We calculated the defect formation energy, outward shift of the neighbours and maximum shift of a host atom of 9 point defects in crystals that contain oxygen with SevenNet-l3i5+D3(BJ), running the calculations in SevenNet. The table gathers the results.

| crystal | crystal structure | defect | defect formation energy (eV) | mean outward shift of neighbours (Å) | max. shift of a host atom (Å) |
|---|---|---|---|---|---|
| Mg3ZnS3O | Amm2 | Mg-on-Zn antisite, cell of 32 atoms | −1.121 | 0.053 | 0.1 |
| Zn2Al3GaO8 | R-3m | Ga-on-Zn antisite, cell of 28 atoms | 1.209 | 0.004 | 0.0 |
| ScAlIn2O6 | R3 | Al-on-Sc antisite, cell of 40 atoms | 1.629 | −0.125 | 0.2 |
| Ta3NbO10 | P1 | O vacancy (site 8 of 10), cell of 27 atoms | 6.079 | 0.100 | 0.2 |
| ZrHf3O8 | I-42m | O vacancy (next to 1 Hf and 1 Zr), cell of 23 atoms | 6.261 | −0.089 | 0.1 |
| MgZnO2 | Cmmm | Mg vacancy, cell of 31 atoms | 8.243 | 0.253 | 0.4 |
| LaYAl2O6 | R32 | Y vacancy, cell of 39 atoms | 11.883 | 0.224 | 0.2 |
| Zr2HfTiO8 | I-4 | Zr vacancy (4-fold site), cell of 23 atoms | 15.983 | 0.223 | 0.5 |
| HfO2 | Pca2_1 | Hf vacancy, cell of 23 atoms | 16.655 | 0.227 | 0.7 |

In this table, defect formation energy and maximum shift of a host atom tend to move in the same direction, with a higher defect formation energy in most cases pairing with a larger maximum shift of a host atom. The O vacancy in ZrHf3O8 and the Al-on-Sc antisite in ScAlIn2O6 run against this tendency. The O vacancy in ZrHf3O8 has the higher defect formation energy of the two (6.261 eV and 1.629 eV), while its maximum shift of a host atom is smaller (0.1 Å and 0.2 Å). A mean defect formation energy of 12.966 eV for the 3 crystals that contain hafnium stands against 4.654 eV for all the others. Start by finding the ends of the range. The Hf vacancy in HfO2 has the highest defect formation energy in the table, 16.655 eV, and the Mg-on-Zn antisite in Mg3ZnS3O has the lowest defect formation energy, −1.121 eV.